For 11 elemental crystals, elastic constant C11 and volume per atom as calculated with RPBE using SIESTA.

| crystal | structure | C11 (GPa) | volume per atom (Å³) |
|---|---|---|---|
| Li | bcc | 12 | 20.684 |
| Mg | fcc | 43 | 23.863 |
| Sn | diamond | 51 | 38.409 |
| Sc | bcc | 55 | 25.656 |
| Ge | diamond | 99 | 25.432 |
| Cu | fcc | 147 | 12.388 |
| Si | diamond | 151 | 20.853 |
| Nb | bcc | 237 | 18.505 |
| Ta | bcc | 269 | 18.650 |
| Mo | bcc | 455 | 16.063 |
| C | diamond | 1010 | 5.837 |

Crystals with a larger volume per atom mostly have a lower elastic constant C11. Against the trend, Sc has a larger volume per atom than Li, 25.656 Å³ against 20.684 Å³, while its elastic constant C11 of 55 GPa is higher than the 12 GPa of Li. Volume per atom ranges from 5.837 Å³ for C to 38.409 Å³ for Sn.